# Table of work function and density of states near the Fermi level: films that contain cobalt

Calculated with LDA in CP2K 2026.2, the work function and density of states near the Fermi level of 9 films that contain cobalt are collected in the table below. Before these calculations, all structures had been relaxed with PBEsol.

| crystal | crystal structure | film | work function (eV) | DOS within 0.2 eV of the Fermi level (states/eV per atom) |
|---|---|---|---|---|
| Al4Co3(010) | Cm | 4.1 Å | 4.20 | 1.33 |
| MnCo2Si(110) | Heusler | 5.9 Å | 4.67 | 0.86 |
| CdCoNiGe(110) | P4mm | 6.0 Å | 4.67 | 0.83 |
| FeCo(010) | Cmmm | 6.0 Å | 4.73 | 0.91 |
| CoNiSi4(110) | I4_1/amd | 3.8 Å | 4.82 | 0.51 |
| Al2CoNi(110) | P4/mmm | 8.0 Å | 4.93 | 0.64 |
| CoSi2(110) | fluorite | 9.4 Å | 5.09 | 0.56 |
| CoNiSi2(110) | Pmm2 | 8.6 Å | 5.11 | 0.55 |
| CoNiB2(100) | Pmn2_1 | 4.5 Å | 5.48 | 0.64 |

The largest work function in the table belongs to CoNiB2(100), at 5.48 eV, and the smallest to Al4Co3(010), at 4.20 eV. Where the work function is larger, the density of states near the Fermi level is usually lower. CoNiB2(100) and CoNiSi4(110) run against this tendency: CoNiB2(100) has the larger work function (5.48 eV against 4.82 eV), yet its density of states near the Fermi level is higher, 0.64 states/eV per atom against 0.51 states/eV per atom. A mean work function of 5.00 eV holds for the 5 crystals that contain nickel. The remaining ones average 4.67 eV.